## Computed values of density of states near the Fermi level and Fermi velocity: crystals of two elements

Listed below are 13 crystals of two elements with their density of states near the Fermi level and Fermi velocity, as obtained from revPBE calculations in FLEUR MaX-R8.1. The calculations used structures previously relaxed with PBEsol. Unlike the other quantities, the mean atomic mass requires no calculation beyond the formula.

| crystal | structure | DOS within 0.2 eV of the Fermi level (states/eV per atom) | mean Fermi velocity (×10⁵ m/s) | mean atomic mass (u) |
|---|---|---|---|---|
| NiPt | WC type | 1.638 | 2.51 | 126.9 |
| CoPd | R-3m | 1.069 | 3.61 | 82.7 |
| ScAg | CsCl type | 0.817 | 4.51 | 76.4 |
| FeCo | CsCl type | 0.693 | 4.00 | 57.4 |
| HfN | wurtzite | 0.663 | 4.30 | 96.2 |
| CuPd | CsCl type | 0.649 | 3.87 | 85.0 |
| ZrAg | P4/nmm | 0.556 | 5.00 | 99.5 |
| WN | WC type | 0.509 | 7.13 | 98.9 |
| CoSi2 | fluorite | 0.339 | 7.50 | 38.4 |
| AuSn | NiAs type | 0.326 | 11.53 | 157.8 |
| ZnAu3 | Cu3Au type | 0.315 | 9.91 | 164.1 |
| AgAu2 | I4/mmm | 0.304 | 11.03 | 167.3 |
| NbB | Cmcm | 0.234 | 5.97 | 51.9 |

Across the table, the density of states near the Fermi level ranges from 0.234 states/eV per atom for NbB to 1.638 states/eV per atom for NiPt. A higher density of states near the Fermi level mostly goes with a lower Fermi velocity in this set. Against the trend, ScAg, although its density of states near the Fermi level (0.817 states/eV per atom) is higher than that of CuPd (0.649 states/eV per atom), has a Fermi velocity of 4.51 ×10⁵ m/s, which is higher than the 3.87 ×10⁵ m/s of CuPd. Splitting the table into the 3 crystals that contain gold and the rest gives a mean density of states near the Fermi level of 0.315 states/eV per atom for the first group and 0.717 states/eV per atom for the second.